For 13 crystals of space group R-3m, the minimum direct gaps were calculated with r2SCAN using VASP, and the results are collected in the table below. The crystal structures had been relaxed with PBE before these calculations were carried out. The mean atomic mass is determined by the formula and does not depend on the calculations.

```
crystal     mean atomic mass (u)  minimum direct gap (eV)
Si5GeN8                     23.2                    2.872
CsLaS2                      84.0                    3.022
Sc6GaN7                     31.3                    1.554
Mg2Zn3O5                    32.5                    2.275
Sr2SO                       55.8                    3.317
Sc6AlN7                     28.2                    1.537
Hf5SiN8                     73.8                    1.725
RbLaO2                      64.1                    3.912
YSc2Ga2N5                   38.8                    2.047
Pb2SeS                     131.4                    0.747
Sc6InN7                     34.5                    1.588
KBiO2                       70.0                    2.044
Sc2Hf2InN5                  63.2                    1.043
```

RbLaO2 has the largest minimum direct gap in the table, at 3.912 eV, whereas the smallest minimum direct gap belongs to Pb2SeS, at 0.747 eV. No clear trend links the mean atomic mass to the minimum direct gap in these results.